The table gives calculated values for 18 films that contain indium. It shows the electron affinity, ionisation energy and minimum direct gap. We used PBE in SIESTA for all of them. The crystal structures were relaxed with PBEsol before these calculations.

<table>
<tr><th>crystal</th><th>crystal structure</th><th>film</th><th>electron affinity (eV)</th><th>ionisation energy (eV)</th><th>minimum direct gap (eV)</th></tr>
<tr><td>Y2ScInN4(010)</td><td>C2/m</td><td>6.7 Å</td><td>2.442</td><td>3.4</td><td>0.92</td></tr>
<tr><td>Sc2InN3(100)</td><td>C2/m</td><td>6.8 Å</td><td>3.167</td><td>3.9</td><td>0.97</td></tr>
<tr><td>GaInBi2(11-20)</td><td>P3m1</td><td>4.6 Å</td><td>3.214</td><td>4.4</td><td>1.16</td></tr>
<tr><td>AlIn4As3P2(100)</td><td>C2</td><td>18.7 Å</td><td>3.300</td><td>4.3</td><td>1.04</td></tr>
<tr><td>In3SbAsP(11-20)</td><td>P3m1</td><td>4.4 Å</td><td>3.344</td><td>5.0</td><td>1.79</td></tr>
<tr><td>In3Sb2As(11-20)</td><td>P3m1</td><td>4.5 Å</td><td>3.435</td><td>4.8</td><td>1.59</td></tr>
<tr><td>Al2In3P5(11-20)</td><td>R3m</td><td>4.0 Å</td><td>3.534</td><td>5.5</td><td>2.19</td></tr>
<tr><td>GaInSbAs(11-20)</td><td>P3m1</td><td>8.6 Å</td><td>3.571</td><td>4.8</td><td>1.22</td></tr>
<tr><td>Ga3In2As5(100)</td><td>I-4m2</td><td>4.1 Å</td><td>3.590</td><td>4.9</td><td>1.35</td></tr>
<tr><td>Ga3InAs4(010)</td><td>Cm</td><td>8.2 Å</td><td>3.590</td><td>5.1</td><td>1.51</td></tr>
<tr><td>GaIn2Sb3(11-20)</td><td>P3m1</td><td>9.0 Å</td><td>3.674</td><td>4.4</td><td>0.97</td></tr>
<tr><td>MgAlInO4(11-20)</td><td>R3m</td><td>8.2 Å</td><td>3.688</td><td>5.6</td><td>1.95</td></tr>
<tr><td>InP(110)</td><td>zinc blende</td><td>12.5 Å</td><td>3.776</td><td>5.1</td><td>1.31</td></tr>
<tr><td>GaInAs2(010)</td><td>Cm</td><td>10.4 Å</td><td>3.922</td><td>4.8</td><td>0.97</td></tr>
<tr><td>InAlN2(11-20)</td><td>–</td><td>8 Å, In at the surface</td><td>4.041</td><td>5.2</td><td>1.11</td></tr>
<tr><td>InCuSe2(110)</td><td>I-42d</td><td>6.1 Å</td><td>4.456</td><td>5.2</td><td>1.06</td></tr>
<tr><td>AlInCdO4(11-20)</td><td>R3m</td><td>5.0 Å</td><td>4.473</td><td>5.5</td><td>1.08</td></tr>
<tr><td>AlInO3(11-20)</td><td>R3c</td><td>7.7 Å</td><td>4.725</td><td>6.5</td><td>1.82</td></tr>
</table>

The minimum direct gap and the ionisation energy tend to rise together. A crystal with a larger minimum direct gap usually has a higher ionisation energy too. The trend does not hold for In3Sb2As(11-20) and AlInCdO4(11-20). In3Sb2As(11-20) has a minimum direct gap of 1.59 eV and AlInCdO4(11-20) one of 1.08 eV. Still, the ionisation energy of In3Sb2As(11-20) is lower: 4.8 eV against 5.5 eV. Ga3In2As5(100) and InCuSe2(110) do not follow the trend either. The ionisation energy of Ga3In2As5(100) (4.9 eV) is lower than the ionisation energy of InCuSe2(110) (5.2 eV). This is even though the minimum direct gap of Ga3In2As5(100) (1.35 eV) is larger than that of InCuSe2(110) (1.06 eV). Compare In3SbAsP(11-20) and AlInO3(11-20). Their minimum direct gap is nearly equal, at 1.79 eV and 1.82 eV. Their ionisation energy differs clearly, at 5.0 eV and 6.5 eV.